### Calculated densities of states near the Fermi level of crystals that contain platinum

The following table holds calculated values. It gives the densities of states near the Fermi level for 9 crystals that contain platinum. The calculations used optB88-vdW in SIESTA. All structures had already been relaxed with r2SCAN. This is a different method from the one used for the values. The mean atomic mass is not a result of the calculations. It follows from the formula of each crystal.

| crystal | mean atomic mass (u) | DOS within 0.2 eV of the Fermi level (states/eV per atom) |
|---|---|---|
| Cu6Pt (R-3m) | 82.34 | 0.32 |
| Fe2PtSn (F-43m) | 106.37 | 0.50 |
| AgAu2Pt3 (C2) | 181.17 | 0.68 |
| CoNiPtSi3 (R3m) | 66.16 | 0.51 |
| Cu2PdPtO4 (P2/m) | 61.57 | 0.73 |
| NbPt2Mo5 (P-4m2) | 120.35 | 1.13 |
| Al3Cu2Pt (Fmm2) | 67.19 | 0.35 |
| V8Pt (I4/mmm) | 66.96 | 1.01 |
| TiPt2Mo5 (P-4m2) | 114.72 | 1.10 |

NbPt2Mo5 has the highest density of states near the Fermi level in the table, at 1.13 states/eV per atom. Cu6Pt has the lowest, at 0.32 states/eV per atom. In this table, the density of states near the Fermi level and the mean atomic mass show no clear relation. Of the crystals in the table, 3 contain copper. For these, the density of states near the Fermi level averages 0.47 states/eV per atom. For the rest, it averages 0.82 states/eV per atom.